Calculated surface energy and mean nearest-neighbour distance of films that contain zirconium

We calculated the surface energy and mean nearest-neighbour distance of 10 films that contain zirconium with PBE in VASP. The results are collected in the table below.

```
crystal,crystal structure,film,surface energy (J/m²),mean nearest-neighbour distance (Å)
ZrSiO4(110),F-43m,8.8 Å,1.412,1.68
ZrN(001),rock salt,9.2 Å,1.413,2.22
ZrPtSi(110),half-Heusler,6.5 Å,1.964,2.55
ZrTiO4(100),C2/m,5.1 Å,1.048,1.98
ZrTe(010),Pnma,3.8 Å,0.713,2.93
ZrCoSb(110),half-Heusler,4.3 Å,1.584,2.42
ZrTi2N3(001),Immm,9.3 Å,2.673,2.11
Zr5CN4(110),I4/mmm,4.6 Å,1.483,2.22
ZrTiC2(11-20),R-3m,6.4 Å,3.077,2.07
ZrO2(100),P4_2/mnm,9.8 Å,1.027,2.02
```

In this table, the mean nearest-neighbour distance and the surface energy show no clear relation.